## Crystals that contain zirconium, mean nearest-neighbour distance and formation energy

For 16 crystals that contain zirconium, the table gives the mean nearest-neighbour distance and formation energy as calculated with vdW-DF-cx in SIESTA.

| crystal | mean nearest-neighbour distance (Å) | formation energy (eV/atom) |
|---|---|---|
| ZrHfO4 (Pc) | 2.082 | -3.737 |
| ZrO2 (P2_1/c) | 2.089 | -3.680 |
| SrZr2PbO6 (P4/mmm) | 2.241 | -3.132 |
| Ba3ZrSn2O9 (P4/mmm) | 2.255 | -2.913 |
| PbZrO3 (cubic perovskite) | 2.251 | -2.684 |
| ZrMnBr2O2 (Pmm2) | 2.267 | -2.212 |
| ZrCl4 (P2/c) | 2.393 | -2.119 |
| Zr4CN3 (C2/m) | 2.291 | -1.948 |
| ZrHfTi2N2 (P2_1) | 2.134 | -1.549 |
| ZrHfCN (P3m1) | 2.295 | -1.486 |
| ZrHf2TiC2N2 (P3m1) | 2.248 | -1.439 |
| ZrTaTe2S2 (P2/m) | 2.610 | -1.026 |
| ZrPtSi (half-Heusler) | 2.641 | -1.026 |
| Zr10AlSi6Sn (P-31m) | 2.764 | -0.741 |
| ZrTiGe2 (P-6m2) | 2.645 | -0.643 |
| Zr3Al2W3C4 (P3m1) | 2.290 | -0.506 |

- The mean nearest-neighbour distance and the formation energy tend to rise together.
- Compare Ba3ZrSn2O9 with ZrHfTi2N2: the mean nearest-neighbour distance is 2.255 Å and 2.134 Å, so Ba3ZrSn2O9 has the larger mean nearest-neighbour distance. The formation energy of Ba3ZrSn2O9 (-2.913 eV/atom) is nevertheless lower than that of ZrHfTi2N2 (-1.549 eV/atom).
- In the table, Zr10AlSi6Sn has the largest mean nearest-neighbour distance, at 2.764 Å, and ZrHfO4 has the smallest mean nearest-neighbour distance, at 2.082 Å.